### Table: maximum zone-centre phonon frequency without LO shift, elastic constant C11 and minimum optical phonon frequency for crystals of three elements

We calculate maximum zone-centre phonon frequency without LO shift, elastic constant C11 and minimum optical phonon frequency for 10 crystals of three elements with rigid-ion Morse, using LAMMPS 22 Jul 2025, and list them below. The atomic mass column needs no calculation. Each value derives from the formula.

```
crystal                    max. phonon at Γ, no LO shift (cm⁻¹)  C11 (GPa)  mean atomic mass (u)  min. optical phonon at Γ (cm⁻¹)
BaSiO3 (cubic perovskite)                                739.67      219.6                 42.68                           -219.4
TiSiO4 (P-3m1)                                          1112.82      152.8                 23.32                           -173.9
BaLi2O2 (I4_1/amd)                                       960.53       88.7                 36.64                            -86.3
Sr2TiO4 (I4/mmm)                                         690.93      187.4                 41.01                            108.4
MgZn4O5 (I-4)                                            603.32      182.8                 36.58                            163.5
Mg3ZnO4 (Pm-3m)                                          654.41      299.8                 25.29                            187.0
ZrGe2O6 (P-31m)                                          912.71      485.9                 36.94                            192.4
Al2NiO4 (spinel)                                         957.61      283.6                 25.24                            198.5
ScFeO3 (R32)                                             815.46      360.6                 29.76                            220.5
LiAlO2 (R-3m)                                            848.62      425.2                 16.48                            298.0
```

Of all entries, BaLi2O2 shows the lowest elastic constant C11, 88.7 GPa, and ZrGe2O6 the highest elastic constant C11, 485.9 GPa. Sorting by minimum optical phonon frequency roughly sorts by elastic constant C11 too: the higher the minimum optical phonon frequency, the higher the elastic constant C11, on the whole. Exceptions exist, among them BaLi2O2 and BaSiO3. The minimum optical phonon frequency of BaLi2O2 is higher (-86.3 cm⁻¹ versus -219.4 cm⁻¹), while its elastic constant C11 is lower (88.7 GPa versus 219.6 GPa).

The table gives imaginary frequencies a minus sign. A structure with such a frequency is not stable in the form shown.